We collect here the density of states near the Fermi level, density, formation energy and mean nearest-neighbour distance of 6 crystals of space group P-3m1. r2SCAN calculations in VASP 6.6.1 provide every value.

```
crystal	DOS within 0.2 eV of the Fermi level (states/eV per atom)	density (g/cm³)	formation energy (eV/atom)	mean nearest-neighbour distance (Å)
AlInAs2	0.3	5.85	-0.18	2.6979
Zr2NbN3	0.3	7.57	-1.72	2.2549
ZnHg2TeSe2	0.4	8.82	-0.18	2.8256
NiRh2Ge3	0.5	9.72	-0.17	2.5743
NbMo2	0.5	9.65	-0.09	2.7558
CaSn2Sb2	0.5	5.38	-0.24	3.0819
```

On the whole, the formation energy grows with the density: where the density is higher, the formation energy is mostly higher too. Compare Zr2NbN3 with AlInAs2: the density of Zr2NbN3, 7.57 g/cm³, exceeds that of AlInAs2, 5.85 g/cm³, yet the formation energy of Zr2NbN3, −1.72 eV/atom, is lower than the −0.18 eV/atom of AlInAs2. At the top of the range in formation energy stands NbMo2 with −0.09 eV/atom. At the bottom stands Zr2NbN3 with −1.72 eV/atom.